The table lists the band gaps of 12 crystals that contain sodium, calculated with HSE06 in the unnamed code. The geometries used here were relaxed with r2SCAN in a separate step. Unlike the other columns, the mean atomic mass needs no calculation and follows from the formula.

```
crystal      structure  band gap (eV)  mean atomic mass (u)
NaAlS2           I-42d           4.77                    29
NaTi2BiO6           R3           4.05                    42
Na3TaSe3S          R3m           3.71                    65
Na2LiTaSe3S         Cm           3.64                    63
Na4CuPdF8          P-1           3.47                    30
NaBiO2            R-3m           1.88                    66
NaSrIn3P4        P-43m           0.97                    64
NaGa2CuTe4       I-42m           0.71                    92
NaLuRhSb         F-43m           0.30                   106
NaLuRhSb         P-42m           0.00                   106
Na3Bi         P6_3/mmc           0.00                    69
Na5In3O4            P2           0.00                    44
```

The mean atomic mass mostly runs against the band gap. A crystal whose band gap is larger usually has a lower mean atomic mass. The tendency does not hold for NaBiO2 and Na5In3O4. With a band gap of 1.88 eV against 0.00 eV, NaBiO2 still has a mean atomic mass of 66 u, which is higher than the 44 u of Na5In3O4. The same happens for Na3TaSe3S compared with Na4CuPdF8. With 3.71 eV against 3.47 eV, Na3TaSe3S has the larger band gap of the two, while its mean atomic mass (65 u) is higher than that of Na4CuPdF8 (30 u). Crystals that contain sulfur (3 of them) average 4.04 eV in band gap, compared with 1.26 eV for the remaining entries.